Results for point defects in crystals that contain oxygen: maximum atomic spin moment and gap between filled and empty levels

The table below gives the maximum atomic spin moment and gap between filled and empty levels of 6 point defects in crystals that contain oxygen. All values were calculated with PBE+D3(BJ) in the unnamed plane-wave code.

\begin{tabular}{lrrrr}
\hline
crystal & crystal structure & defect & max. spin moment of an atom (μB) & gap between filled and empty levels (eV) \\
\hline
CrO3 & Ama2 & Nb-doped, cell of 32 atoms & 0.54 & 0.682 \\
NbI2O & C2 & Nb vacancy, cell of 31 atoms & 0.19 & 0.267 \\
AsPO4 & Pnma & Si-doped, cell of 48 atoms & 0.46 & 0.255 \\
ZnSn3O4 & I4mm & Ga-doped, cell of 32 atoms & 0.11 & 0.194 \\
MgSnO2 & Cm & F-doped, cell of 32 atoms & 0.02 & 0.177 \\
NiO2 & P-3m1 & F interstitial, cell of 28 atoms & 0.18 & 0.000 \\
\hline
\end{tabular}

There is a tendency for the gap between filled and empty levels to be larger when the maximum atomic spin moment is larger. One exception is Si-doped AsPO4. Its maximum atomic spin moment is larger than that of the Nb vacancy in NbI2O (0.46 μB against 0.19 μB), and still its gap between filled and empty levels, at 0.255 eV, is smaller than that of the Nb vacancy in NbI2O, at 0.267 eV. Of the crystals in the table, Nb-doped CrO3 has the largest gap between filled and empty levels (0.682 eV) and the F interstitial in NiO2 the smallest (0.000 eV).